**Crystals that contain cobalt: density, Poisson's ratio and longitudinal speed of sound**

All density, Poisson's ratio and longitudinal speed of sound values in the following table come from PET-OMat-S calculations in UPET. The table covers 8 crystals that contain cobalt.

```
crystal             density (g/cm³)  Poisson's ratio  longitudinal speed of sound (km/s)
MnFeCoPd (P4mm)                8.65             0.35                                 5.1
Co3Ag (P6_3/mmc)               9.29             0.39                                 4.6
Co4NiRh (P3m1)                 9.51             0.26                                 5.8
Co3Ru (C2/m)                   9.92             0.22                                 5.3
Li3CoNi5Ge3 (Imm2)             7.24             0.38                                 5.0
CdCo2O3 (P3m1)                 5.61             0.40                                 5.1
CoCu (NiAs type)               8.98             0.32                                 5.4
Fe3Co4Pt (P4/mmm)             10.37             0.34                                 5.2
```

As a rule, where the Poisson's ratio is higher, the density is lower. Among the exceptions I count Co3Ag and MnFeCoPd. Here the crystal with the higher Poisson's ratio, Co3Ag (0.39 against 0.35), has the higher density (9.29 g/cm³ against 8.65 g/cm³). The density ranges from 5.61 g/cm³ for CdCo2O3 up to 10.37 g/cm³ for Fe3Co4Pt.